For 18 films that contain titanium, the mean nearest-neighbour distance and surface energy were calculated with MACE-MPA-0, using MACE 0.3.16, and the results are collected in the table.

| crystal | crystal structure | film | mean nearest-neighbour distance (Å) | surface energy (J/m²) |
|---|---|---|---|---|
| TiGeO4(100) | Cmmm | 12.8 Å | 1.870 | 0.49 |
| TiNbO4(100) | P-42_1m | 7.2 Å | 1.905 | 0.65 |
| Li2TiO3(010) | C2/c | 12.8 Å | 1.956 | 1.78 |
| HfTi2N3(10-10) | P-3m1 | 5.3 Å | 1.970 | 2.60 |
| ZrTiVN3(11-20) | P3m1 | 4.6 Å | 2.035 | 2.21 |
| TiWN2(11-20) | P-6m2 | 7.1 Å | 2.043 | 2.08 |
| TiMo3CN(010) | Imm2 | 8.5 Å | 2.056 | 2.04 |
| Ti2C(110) | Fd-3m | 4.3 Å | 2.059 | 2.05 |
| Ti2CN(110) | P4/mmm | 10.6 Å | 2.089 | 1.95 |
| HfTiC2(110) | P4/mmm | 11.2 Å | 2.199 | 2.00 |
| TiNbAlC(11-20) | P-6m2 | 4.6 Å | 2.234 | 2.36 |
| Ti2CoNiSi2(100) | Pmn2_1 | 5.5 Å | 2.346 | 2.50 |
| TiNiSi(100) | P4/nmm | 3.6 Å | 2.357 | 2.24 |
| TiS(10-10) | NiAs type | 11.1 Å | 2.419 | 0.94 |
| Ti2Ni(111) | antifluorite | 6.8 Å | 2.496 | 1.38 |
| TiTaAl6(010) | C2/m | 3.8 Å | 2.671 | 1.83 |
| TiAl2(100) | Cmmm | 7.9 Å | 2.736 | 1.69 |
| TiAl(11-20) | WC type | 10.0 Å | 2.752 | 1.56 |

Of all crystals in the table, HfTi2N3(10-10) has the highest surface energy, at 2.60 J/m², and TiGeO4(100) the lowest, at 0.49 J/m². The mean nearest-neighbour distance and the surface energy show no clear relation in this table. If only the 3 crystals that contain oxygen are taken, the mean surface energy is 0.97 J/m². For the crystals that remain it is 1.96 J/m².